We ran PBE calculations in the unnamed code for 10 crystals of space group C2/m. The table gives the resulting volume per atom, bulk modulus and Debye temperature for each of them.

| crystal | volume per atom (Å³) | bulk modulus (GPa) | elastic Debye temperature (K) |
|---|---|---|---|
| K2MgSnF6 | 16.235 | 41.5 | 298 |
| Sc3AlN4 | 10.780 | 204.9 | 879 |
| ZnWO3 | 11.671 | 156.2 | 355 |
| LiCuO2 | 9.821 | 79.3 | 466 |
| KHf2BiO6 | 18.599 | 80.0 | 295 |
| AgHgPd2 | 17.263 | 118.0 | 208 |
| Na3LiH8Cl4O4 | 13.825 | 20.8 | 350 |
| Cd2As2O7 | 14.358 | 90.2 | 337 |
| V2Mn2O7 | 12.614 | 100.3 | 430 |
| Na5Li2AgO4 | 14.811 | 40.8 | 304 |

Of all crystals here, LiCuO2 comes out with the smallest volume per atom, 9.821 Å³. At the other end is KHf2BiO6, with 18.599 Å³. The Debye temperature and the volume per atom tend to move in opposite directions: where the Debye temperature is higher, the volume per atom is usually smaller. This does not hold for Sc3AlN4 and LiCuO2. The Debye temperature of Sc3AlN4 is higher (879 K against 466 K), but its volume per atom of 10.780 Å³ is larger than the 9.821 Å³ of LiCuO2.